For 9 crystals that contain nitrogen, the volume per atom and Young's modulus were computed at the PET-OMAD-S level in UPET and are listed here.

| crystal | structure | volume per atom (Å³) | Young's modulus (GPa) |
|---|---|---|---|
| TiNbCN | I-4m2 | 10.261 | 413.61 |
| Hf3TiC2N2 | P4mm | 11.362 | 409.44 |
| Zr2HfTa3N6 | P-62m | 10.960 | 382.96 |
| Ti2WCN2 | P3m1 | 9.677 | 366.81 |
| YSc2AlN4 | Cmme | 11.422 | 344.97 |
| HfTi3CN | Amm2 | 13.195 | 304.12 |
| Zr2Hf2N3 | R3m | 13.227 | 248.07 |
| Mg3PN | Pnma | 14.423 | 162.18 |
| Sr2NCl | R-3m | 22.340 | 76.70 |

As a tendency, a larger volume per atom went with a lower Young's modulus in this table. Hf3TiC2N2 and Ti2WCN2 went against the tendency. The volume per atom was larger for Hf3TiC2N2 (11.362 Å³) than for Ti2WCN2 (9.677 Å³), while the Young's modulus of Hf3TiC2N2 (409.44 GPa) was higher than that of Ti2WCN2 (366.81 GPa).

Taking only the 4 crystals that contain titanium gave a mean volume per atom of 11.124 Å³. The other crystals averaged 14.474 Å³. Sr2NCl came out with the largest volume per atom, 22.340 Å³, while Ti2WCN2 had the smallest volume per atom, 9.677 Å³.